Listed below are 10 crystals of space group P4/mmm together with their mean nearest-neighbour distance and product of resistivity and mean free path, each obtained from a PBEsol calculation in VASP 6.6.1.

```
crystal   mean nearest-neighbour distance (Å)  resistivity × mean free path (×10⁻¹⁶ Ω m²)
TaNb3                                    2.83                                       4.201
In2Pd                                    2.81                                      10.415
In2Ir                                    2.79                                      15.955
IrW                                      2.75                                       8.020
Ta2NbRu3                                 2.69                                      10.695
Al2RhMo                                  2.64                                       7.886
NbAl3Ni2                                 2.53                                      12.141
Al2CoPt                                  2.52                                      10.973
Co3Cu                                    2.44                                       6.228
ZrVB2                                    2.28                                       9.419
```

In terms of product of resistivity and mean free path, In2Ir (15.955 ×10⁻¹⁶ Ω m²) and TaNb3 (4.201 ×10⁻¹⁶ Ω m²) mark the two ends of the range. The product of resistivity and mean free path and the mean nearest-neighbour distance do not appear to be related in any consistent way here.